Selected crystals that contain iodine: calculated formation energy, mean nearest-neighbour distance and minimum direct gap

This table contains calculated formation energy, mean nearest-neighbour distance and minimum direct gap for 9 crystals that contain iodine. Method: r2SCAN. Code: VASP.

| crystal | structure | formation energy (eV/atom) | mean nearest-neighbour distance (Å) | minimum direct gap (eV) |
|---|---|---|---|---|
| Rb12IBr10Cl | C2/m | -2.0469 | 3.53 | 4.5 |
| Sr2IN | R-3m | -1.3843 | 2.87 | 2.3 |
| Pb4IBr7 | Cm | -1.1378 | 3.05 | 3.0 |
| Rb2SnI6 | Fm-3m | -1.1691 | 3.16 | 0.4 |
| RbI | rock salt | -1.8482 | 3.70 | 4.4 |
| RbCdI3 | P6_3mc | -1.2383 | 3.23 | 2.4 |
| Cu3AgI4 | P-43m | -0.3387 | 2.65 | 1.6 |
| Na2HgI4 | I-4 | -1.0797 | 2.91 | 2.6 |
| Mg2AsI | R3m | -0.8013 | 2.60 | 1.2 |

Extremes of formation energy: maximum -0.3387 eV/atom (Cu3AgI4), minimum -2.0469 eV/atom (Rb12IBr10Cl). The table shows a broad inverse relation between mean nearest-neighbour distance and formation energy: a larger mean nearest-neighbour distance usually accompanies a lower formation energy. Counter to this, Pb4IBr7 combines a larger mean nearest-neighbour distance than Sr2IN (3.05 Å against 2.87 Å) with a higher formation energy (-1.1378 eV/atom against -1.3843 eV/atom).